### Computed birefringence, transverse speed of sound and longitudinal speed of sound for a set of crystals that contain indium

We calculated the birefringence, transverse speed of sound and longitudinal speed of sound of 9 crystals that contain indium with PBE in Quantum ESPRESSO. The results are collected in the table below.

| crystal | structure | birefringence, extraordinary less ordinary index | transverse speed of sound (km/s) | longitudinal speed of sound (km/s) |
|---|---|---|---|---|
| CaLiInF6 | P-31c | −0.017 | 2.656 | 4.94 |
| Sc3InN4 | Pm-3m | 0.000 | 4.942 | 8.24 |
| AlInO3 | R3c | −0.066 | 3.976 | 7.00 |
| ScInO3 | P6_3/mmc | −0.023 | 3.368 | 6.64 |
| Al3InSb4 | P-43m | 0.000 | 2.422 | 4.26 |
| Sc2InN3 | P-3m1 | −0.045 | 4.479 | 7.71 |
| YScInN3 | P3m1 | −0.064 | 3.936 | 6.94 |
| ScAl2InN4 | I-4 | −0.056 | 4.034 | 7.61 |
| InB3N4 | P-43m | 0.000 | 5.209 | 9.29 |

In this table, the longitudinal speed of sound and the birefringence show no clear relation.